### Computed surface energy and mean nearest-neighbour distance for a set of films that contain aluminium

Using UPET at the PET-OMat-S level, we calculated the surface energy and mean nearest-neighbour distance of 8 films that contain aluminium. The results are tabulated below.

```
crystal           crystal structure    film  surface energy (J/m²)  mean nearest-neighbour distance (Å)
Cr2AlC(11-20)              P6_3/mmc   7.0 Å                   2.59                               2.0973
SrAl2In2(100)                  Imm2   4.7 Å                   0.58                               2.8961
Sc2AlN3(001)                   Immm  13.7 Å                   2.52                               2.1039
TiAlAs(010)                    Fdd2   4.4 Å                   1.26                               2.5763
Al2GaAs2P(11-20)               P3m1   5.9 Å                   0.74                               2.4091
Al2Ni(100)                     C2/m  12.6 Å                   1.39                               2.5050
Al2GaSb3(11-20)                P3m1   4.3 Å                   0.43                               2.6405
Ga3AlAs4(11-20)                P3m1  10.0 Å                   0.52                               2.4657
```

There is a broad tendency for a larger mean nearest-neighbour distance to go with a lower surface energy. TiAlAs(010) and Ga3AlAs4(11-20) go against this tendency. TiAlAs(010) has the larger mean nearest-neighbour distance (2.5763 Å against 2.4657 Å), yet its surface energy is higher (1.26 J/m² against 0.52 J/m²). SrAl2In2(100) tops the table for mean nearest-neighbour distance with 2.8961 Å, while Cr2AlC(11-20) comes last with 2.0973 Å.